Here are 13 crystals of space group I4/mmm with their formation energy, volume per atom and maximum zone-centre phonon frequency without LO shift, calculated with PBE using GPAW. Keep in mind that PBE slightly overestimates volumes, so the densities here are likely slightly low.

| crystal | formation energy (eV/atom) | volume per atom (Å³) | max. phonon at Γ, no LO shift (cm⁻¹) |
|---|---|---|---|
| MoSi2 | -0.4877 | 13.613 | 424 |
| Co2Cu | 0.1163 | 11.345 | 261 |
| Cr2Al | -0.1144 | 12.612 | 381 |
| NbGa3 | -0.3186 | 16.115 | 236 |
| TaW2 | -0.1057 | 16.713 | 205 |
| SrC2 | -0.0611 | 19.236 | 1860 |
| SrNi2As2 | -0.6557 | 18.422 | 226 |
| BaRu2Bi2 | -0.0852 | 26.621 | 195 |
| ZnCu2 | -0.0574 | 12.750 | 187 |
| SrAl4 | -0.2288 | 22.415 | 363 |
| HfTi2C3 | -0.8597 | 11.109 | 667 |
| Al2Ru | -0.6506 | 14.055 | 439 |
| SrSi2 | 0.0965 | 28.638 | 477 |

In terms of formation energy, the range runs from -0.8597 eV/atom for HfTi2C3 up to 0.1163 eV/atom for Co2Cu. For these crystals, the volume per atom does not follow the formation energy in any obvious way.